The change in volume per atom, distance to the site's neighbours and substitution energy of point defects in crystals that contain tantalum

For 10 point defects in crystals that contain tantalum, the table shows the change in volume per atom, distance to the site's neighbours and substitution energy. These were obtained from rev-vdW-DF2 calculations in CP2K 2026.2.

```
crystal    crystal structure                      defect  change in volume (%)  mean distance to neighbours (Å)  substitution energy (eV)
TaNb3N4                P-6m2   W-doped, cell of 32 atoms                −0.420                            2.193                      1.53
TaTeSe                 P-6m2  Bi-doped, cell of 24 atoms                 2.312                            3.075                      2.26
HfTaC2                  R-3m   W-doped, cell of 28 atoms                −0.573                            2.227                      1.59
TaSnSe4                P-3m1  Nb-doped, cell of 24 atoms                 0.070                            2.675                     −0.12
TaWSe2S2               P-6m2  Bi-doped, cell of 24 atoms                 1.766                            2.969                      2.28
TaWTe4                 P-6m2  Sb-doped, cell of 24 atoms                 3.252                            2.968                      1.84
TaMoS4                 P-6m2  As-doped, cell of 24 atoms                 0.737                            2.648                      2.52
TaMoSe2S2               P3m1  Sb-doped, cell of 24 atoms                 1.408                            2.812                      1.96
TaSe2               P6_3/mmc  Sc-doped, cell of 24 atoms                 1.540                            2.679                     −0.97
LaTaO4                Cmc2_1  Hf-doped, cell of 24 atoms                −3.841                            2.512                      1.19
```

In most cases, a larger distance to the site's neighbours goes with a larger change in volume per atom. Hf-doped LaTaO4 does not fit the pattern when set beside W-doped TaNb3N4. Its distance to the site's neighbours is larger (2.512 Å against 2.193 Å). Its change in volume per atom is smaller (−3.841 % against −0.420 %). The change in volume per atom ranges from −3.841 % for Hf-doped LaTaO4 to 3.252 % for Sb-doped TaWTe4.